The table below lists density and volume per atom for 7 crystals that contain titanium, calculated with PET-OMat-S in UPET 0.3.1.

```
crystal            density (g/cm³)  volume per atom (Å³)
Ti2TaVO8 (P1)                  5.6                 11.19
Ti2MnO4 (spinel)               4.4                 11.62
TiMnSi2 (Pmn2_1)               5.0                 13.25
ZrTiV2Si4 (Pmm2)               4.9                 15.02
Ti2TaMoSi4 (Pmm2)              6.7                 15.07
Ti2RuSeS2 (C2)                 6.0                 15.66
Ti2SiPb (Pmn2_1)               7.3                 18.90
```

The density ranges from 4.4 g/cm³ for Ti2MnO4 to 7.3 g/cm³ for Ti2SiPb. The data show that a larger volume per atom is usually found alongside a higher density. Ti2TaVO8 and ZrTiV2Si4 do not follow the tendency. The density is 5.6 g/cm³ for Ti2TaVO8 and 4.9 g/cm³ for ZrTiV2Si4, so higher for Ti2TaVO8, while the volume per atom of Ti2TaVO8 (11.19 Å³) is smaller than that of ZrTiV2Si4 (15.02 Å³). Density is the mean atomic mass divided by the volume per atom. With the mass in u and the volume in Å³, multiplying by 1.6605 gives the density in g/cm³.